**Calculated density, minimum direct gap and volume per atom of crystals that contain titanium**

We calculated the density, minimum direct gap and volume per atom of 9 crystals that contain titanium with MS2, using GPAW, and collected the results in this table. The mean atomic mass isn't a calculated result. It follows directly from the formula.

| crystal | structure | density (g/cm³) | minimum direct gap (eV) | mean atomic mass (u) | volume per atom (Å³) |
|---|---|---|---|---|---|
| TiRhAs | half-Heusler | 7.50 | 1.72 | 75.23 | 16.7 |
| TiNiSn | half-Heusler | 7.38 | 1.29 | 75.09 | 16.9 |
| BaTiO3 | cubic perovskite | 6.05 | 2.28 | 46.64 | 12.8 |
| TiGeO4 | P-4m2 | 5.22 | 2.29 | 30.75 | 9.8 |
| TiO2 | P4_2/nmc | 4.52 | 2.91 | 26.62 | 9.8 |
| TiSiO4 | Cmmm | 4.21 | 1.50 | 23.32 | 9.2 |
| TiGe | zinc blende | 4.12 | 0.23 | 60.25 | 24.3 |
| CaTiO3 | cubic perovskite | 3.91 | 2.81 | 27.19 | 11.5 |
| TiC | zinc blende | 3.79 | 0.61 | 29.94 | 13.1 |

TiO2 comes out on top for minimum direct gap with 2.91 eV, while TiGe sits at the bottom with 0.23 eV. Crystals with a larger volume per atom tend to have a smaller minimum direct gap. CaTiO3 doesn't follow this tendency: its volume per atom is larger than that of TiSiO4 (11.5 Å³ against 9.2 Å³), yet its minimum direct gap is larger (2.81 eV against 1.50 eV).